In the following table, 6 films with (110) faces that contain germanium are compared by their electron affinity, ionisation energy and minimum direct gap, each value calculated with PBEsol in CP2K.

| crystal | crystal structure | film | electron affinity (eV) | ionisation energy (eV) | minimum direct gap (eV) |
|---|---|---|---|---|---|
| SiGeO4(110) | I4_1md | 8.6 Å | 5.67 | 8.626 | 3.0 |
| GeS2(110) | I-42d | 7.9 Å | 4.38 | 6.291 | 1.9 |
| SiGe3(110) | C2/m | 3.8 Å, H-capped | 2.86 | 5.486 | 2.7 |
| CdGeAs2(110) | I-42d | 4.2 Å | 4.23 | 5.183 | 1.0 |
| SiGe(110) | zinc blende | 9.8 Å, H-capped | 3.44 | 4.543 | 1.1 |
| HfPtGe(110) | half-Heusler | 4.3 Å | 4.09 | 4.284 | 0.2 |

Where the ionisation energy is higher, the minimum direct gap is mostly larger too. Compared with SiGe3(110), GeS2(110) has the higher ionisation energy (6.291 eV against 5.486 eV). Even so, its minimum direct gap is smaller: 1.9 eV against 2.7 eV.